Calculated surface energy, band gap and electron affinity for films with (001) faces

The surface energy, band gap and electron affinity shown for these 16 films with (001) faces come from PBE calculations run in VASP 6.6.1.

| crystal | crystal structure | film | surface energy (J/m²) | band gap (eV) | electron affinity (eV) |
|---|---|---|---|---|---|
| KF(001) | rock salt | 16.3 Å | 0.18 | 5.2 | 0.8 |
| Li2HIO(001) | Pnma | 6.6 Å | 0.17 | 3.9 | 2.1 |
| YTaO4(001) | P2_1/c | 3.8 Å | 0.78 | 4.0 | 2.2 |
| RbBiO2(001) | C2/c | 7.6 Å | 0.26 | 2.1 | 2.3 |
| HfO2(001) | P2_1/c | 5.3 Å | 1.15 | 4.3 | 2.8 |
| Ba2PbO4(001) | I4/mmm | 20.1 Å | 0.53 | 1.2 | 2.8 |
| YN(001) | rock salt | 17.2 Å | 0.99 | 0.2 | 3.0 |
| CdSe2(001) | Pa-3 | 6.7 Å | 0.13 | 0.8 | 4.3 |
| RuTe2(001) | Pa-3 | 12.9 Å | 0.81 | 0.3 | 4.5 |
| AgCl(001) | rock salt | 16.8 Å | 0.12 | 1.0 | 4.5 |
| BaZrS3(001) | Pnma | 10.6 Å | 0.49 | 1.0 | 4.7 |
| FeSiO3(001) | C2/c | 5.0 Å | 0.85 | 0.5 | 4.8 |
| TiO2(001) | I4_1/amd | 19.4 Å | 1.02 | 1.4 | 4.8 |
| GaInO3(001) | C2/m | 17.9 Å | 1.28 | 0.5 | 6.0 |
| SnO2(001) | Pa-3 | 7.8 Å | 1.40 | 0.7 | 6.6 |
| GeSnO4(001) | P2_1/c | 9.9 Å | 1.18 | 0.7 | 6.9 |

A larger band gap mostly goes with a smaller electron affinity. Compared with YN(001), TiO2(001) has the larger band gap (1.4 eV against 0.2 eV) and still the larger electron affinity (4.8 eV against 3.0 eV). Likewise, SnO2(001) does not follow the tendency relative to RuTe2(001). Its band gap is larger (0.7 eV against 0.3 eV), and its electron affinity is nevertheless larger (6.6 eV against 4.5 eV). KF(001) has the largest band gap in the table (5.2 eV). The smallest belongs to YN(001) (0.2 eV).